The following table gives the density of states near the Fermi level, mean nearest-neighbour distance and density of 11 crystals that contain zinc. Every value in it was calculated with AM05 in SIESTA.

```
crystal	structure	DOS within 0.2 eV of the Fermi level (states/eV per atom)	mean nearest-neighbour distance (Å)	density (g/cm³)
ZnAu	CsCl type	0.23	2.7096	14.2
MgZn2Hg2O5	C2/m	0.07	2.1343	9.1
Zn2C	Pnnm	0.10	2.0042	6.5
ZnGa4	P4/nbm	0.35	2.6204	6.4
La6ZnInC2	P4/mmm	1.01	2.7891	6.3
TiZn	R-3m	0.66	2.7153	6.2
MnZnSeS	R3m	0.16	2.5577	5.5
Mg2ZnTe3	P-3m1	0.22	2.9005	5.5
Zn3AsP	Cmme	0.19	2.4567	5.3
Cu2ZnSnS4	P-42m	0.08	2.3176	4.6
ZnAl4Cu	I422	0.28	2.5508	4.3
```

As a rough rule, the higher the density of states near the Fermi level, the larger the mean nearest-neighbour distance, with some exceptions. Compare ZnGa4 and Mg2ZnTe3. The density of states near the Fermi level is 0.35 states/eV per atom for ZnGa4 and 0.22 states/eV per atom for Mg2ZnTe3, the mean nearest-neighbour distance 2.6204 Å and 2.9005 Å. Here the crystal with the higher density of states near the Fermi level has the smaller mean nearest-neighbour distance, contrary to the trend. If we sort the table by density of states near the Fermi level, MgZn2Hg2O5 comes at one end with 0.07 states/eV per atom and La6ZnInC2 at the other with 1.01 states/eV per atom.